Calculated change in volume per atom and distance to the site's neighbours for point defects in crystals that contain selenium

What follows is a table of 12 point defects in crystals that contain selenium, each given with its change in volume per atom and distance to the site's neighbours. None of these figures was measured: they come from calculations with r2SCAN, carried out in the unnamed plane-wave code.

| crystal | crystal structure | defect | change in volume (%) | mean distance to neighbours (Å) |
|---|---|---|---|---|
| Pb3TeSeS | P3m1 | Ga-doped, cell of 24 atoms | −1.33 | 2.906 |
| CdHgTeSe | R3m | Bi-doped, cell of 28 atoms | 1.42 | 2.824 |
| KNi2Se2 | I4/mmm | Al-doped, cell of 25 atoms | 1.48 | 2.433 |
| TiSe | NiAs type | S-doped, cell of 36 atoms | −0.64 | 2.481 |
| SrYCuSe3 | Cmcm | Mn-doped, cell of 36 atoms | 0.59 | 2.506 |
| Mg2ZnSe2S | Cmc2_1 | Te-doped, cell of 48 atoms | 1.03 | 2.712 |
| PbSe | rock salt | Zr-doped, cell of 32 atoms | −1.08 | 2.764 |
| ZnNiSe2 | R-3m | In-doped, −1.6% biaxial strain in the (0001) plane, cell of 28 atoms | 1.43 | 2.749 |
| Zn6Se5S | P3m1 | P-doped, cell of 48 atoms | 0.04 | 2.325 |
| Mg2Pb4Se3S3 | Cm | As-doped, cell of 24 atoms | −0.01 | 2.949 |
| Zn2HgTe2Se | Cm | Ag-doped, +4.5% biaxial strain in the (10-10) plane, cell of 24 atoms | −1.38 | 2.699 |
| AlGa2InSe6 | R3 | Hg-doped, cell of 30 atoms | 1.65 | 2.786 |

The distance to the site's neighbours does not appear to follow the change in volume per atom in any recognisable way here. Of all the entries, Hg-doped AlGa2InSe6 shows the largest change in volume per atom and Ag-doped Zn2HgTe2Se the smallest: 1.65 % against −1.38 %. A mean change in volume per atom of −0.81 % is found for the 3 entries that contain lead, compared with 0.62 % for the rest.